Lattice parameter a, refractive index and static permittivity of crystals of space group P-43m that contain selenium

We calculated the lattice parameter a, refractive index and static permittivity of 6 crystals of space group P-43m that contain selenium with PBE, using the unnamed code. The results are collected in the table.

<table>
<tr><th>crystal</th><th>a (Å)</th><th>long-wavelength refractive index</th><th>static relative permittivity</th></tr>
<tr><td>Na7LiSe4</td><td>6.76</td><td>1.99</td><td>9</td></tr>
<tr><td>Na3Li5Se4</td><td>6.37</td><td>2.04</td><td>10</td></tr>
<tr><td>Mg3ZnSe4</td><td>5.93</td><td>2.29</td><td>8</td></tr>
<tr><td>Be4SeS3</td><td>4.95</td><td>2.33</td><td>7</td></tr>
<tr><td>Be4Se3S</td><td>5.10</td><td>2.41</td><td>8</td></tr>
<tr><td>NbCu3Se4</td><td>5.72</td><td>2.71</td><td>8</td></tr>
</table>

On the whole, the static permittivity tended to be higher where the lattice parameter a was larger. An exception to this was found in Na7LiSe4 compared with Na3Li5Se4: 6.76 Å against 6.37 Å for the lattice parameter a, which is larger for Na7LiSe4, but 9 against 10 for the static permittivity, which is lower for Na7LiSe4. At the top of the range for lattice parameter a was Na7LiSe4 with 6.76 Å. At the bottom was Be4SeS3 with 4.95 Å.